Crystals that contain cobalt: band gap, maximum instantaneous d-shell moment and maximum lasting d-shell moment

We report here the band gap, maximum instantaneous d-shell moment and maximum lasting d-shell moment of 7 crystals that contain cobalt, as calculated at the PBEsol+DMFT level in w2dynamics. All calculations were carried out on structures relaxed beforehand with HSE06. DMFT describes the paramagnet at 600 K. It should be borne in mind that the mean atomic mass is determined by the formula and not by the calculations.

| crystal | structure | band gap (eV) | max. instantaneous moment of a d shell (μB) | max. lasting moment of a d shell (μB) | mean atomic mass (u) |
|---|---|---|---|---|---|
| CoAs2O6 | P-31m | 3.2 | 2.916 | 2.896 | 33.86 |
| Co2As2O7 | C2/m | 3.3 | 2.936 | 2.921 | 34.52 |
| SrCoGe2O6 | C2/c | 3.0 | 2.906 | 2.885 | 38.78 |
| ZrCoO3 | R-3 | 3.6 | 2.903 | 2.880 | 39.63 |
| CoSnO3 | R-3 | 2.5 | 2.909 | 2.888 | 45.13 |
| NbCoSi | half-Heusler | 0.8 | 1.714 | 0.061 | 59.97 |
| NbCoGe | half-Heusler | 1.0 | 1.715 | 0.045 | 74.82 |

The largest maximum lasting d-shell moment in the table is that of Co2As2O7 (2.921 μB), and the smallest is that of NbCoGe (0.045 μB). The maximum instantaneous d-shell moment and the maximum lasting d-shell moment broadly increase together across the table. This tendency is not without exceptions. NbCoGe has a larger maximum instantaneous d-shell moment than NbCoSi (1.715 μB against 1.714 μB), yet its maximum lasting d-shell moment is smaller (0.045 μB against 0.061 μB).